### Band gap and volume per atom for a set of crystals that contain chromium

We calculated the band gap and volume per atom of 8 crystals that contain chromium with r2SCAN, using the unnamed code. The results are given in the table.

\begin{tabular}{lrrr}
\hline
crystal & structure & band gap (eV) & volume per atom (Å³) \\
\hline
Rb2NaCrF6 & Fm-3m & 3.6 & 14.8 \\
CrF6 & R-3 & 2.1 & 13.1 \\
CuCrO2 & R-3m & 1.7 & 10.9 \\
CrSiTe3 & R-3 & 0.7 & 29.3 \\
Cr2Be & P6/mmm & 0.0 & 10.6 \\
Cr2AlC & P6\_3/mmc & 0.0 & 10.9 \\
Cr3Be & Cu3Au type & 0.0 & 10.6 \\
ScCrC2 & P6\_3/mmc & 0.0 & 10.2 \\
\hline
\end{tabular}

Crystals with a larger volume per atom mostly have a larger band gap as well. The tendency does not hold for CrSiTe3 and CrF6. Although the volume per atom of CrSiTe3 is larger (29.3 Å³ against 13.1 Å³), its band gap is smaller (0.7 eV against 2.1 eV).